# Table of layer spacing and band gap for sheets that contain molybdenum

Using SIESTA 5.4.2 with vdW-DF-cx, layer spacing and band gap were calculated for 9 sheets that contain molybdenum. The table gives the results.

<table>
<tr><th>crystal</th><th>form</th><th>layer spacing (Å)</th><th>band gap (eV)</th></tr>
<tr><td>NbMoSe4</td><td>2 layers</td><td>6.347</td><td>0.000</td></tr>
<tr><td>VWMoS6</td><td>2 layers</td><td>5.907</td><td>0.000</td></tr>
<tr><td>ReMoS4</td><td>2 layers</td><td>6.063</td><td>0.000</td></tr>
<tr><td>WMoS4</td><td>2 layers</td><td>6.110</td><td>1.251</td></tr>
<tr><td>MoS2</td><td>turned 180°, S over S</td><td>6.741</td><td>1.567</td></tr>
<tr><td>ZrMo2O8</td><td>3 layers</td><td>5.729</td><td>2.976</td></tr>
<tr><td>MoTeSe</td><td>3 layers</td><td>6.767</td><td>0.511</td></tr>
<tr><td>MoO3</td><td>2 layers</td><td>7.085</td><td>1.500</td></tr>
<tr><td>MoTe2</td><td>2 layers</td><td>7.024</td><td>0.956</td></tr>
</table>

With layer spacings of 6.063 Å and 6.110 Å, ReMoS4 and WMoS4 are close, but their band gaps of 0.000 eV and 1.251 eV are not. No clear relation between layer spacing and band gap shows up in this table.